A table of surface energy, minimum direct gap, electron affinity and ionisation energy for films with (110) faces

For 17 films with (110) faces, the following table gives the surface energy, minimum direct gap, electron affinity and ionisation energy as calculated with LDA in SIESTA.

```
crystal	crystal structure	film	surface energy (J/m²)	minimum direct gap (eV)	electron affinity (eV)	ionisation energy (eV)
HgSe(110)	zinc blende	17.4 Å	0.357	0.2	5.2	5.4
GaAs(110)	zinc blende	6.0 Å	0.852	0.9	5.0	5.1
InCuTe2(110)	I-42d	6.5 Å	0.477	0.6	4.7	5.0
InCuSe2(110)	I-42d	8.2 Å	0.547	0.7	4.6	5.3
MgGeAs2(110)	I-42d	8.4 Å	0.759	0.9	4.4	5.2
InAlN2(110)	I-42d	4.9 Å	2.262	0.8	4.4	5.2
InAs(110)	zinc blende	10.9 Å	0.663	0.7	4.3	5.0
CdS(110)	zinc blende	10.3 Å	0.605	1.7	4.3	6.0
GaCuSe2(110)	I-42d	7.9 Å	0.588	1.3	4.1	5.3
InSb(110)	zinc blende	9.1 Å	0.541	0.9	3.9	4.6
Pb2SeS(110)	P4/mmm	11.9 Å	0.393	1.0	3.6	4.5
SiO2(110)	C222_1	4.3 Å	0.799	5.7	3.0	8.7
ScAlN2(110)	P4/mmm	12.8 Å	1.382	1.1	2.6	3.7
CaH2(110)	fluorite	11.4 Å	0.762	0.2	2.5	2.7
Na2Te(110)	antifluorite	10.2 Å	0.371	2.3	2.4	4.7
SrSe(110)	rock salt	19.7 Å	0.971	1.8	2.1	3.9
NaH(110)	rock salt	10.2 Å	0.595	3.5	1.3	4.1
```

In this table, the electron affinity and the surface energy show no clear relation to each other. Of all the crystals in the table, InAlN2(110) has the highest surface energy at 2.262 J/m², while HgSe(110) has the lowest surface energy at 0.357 J/m².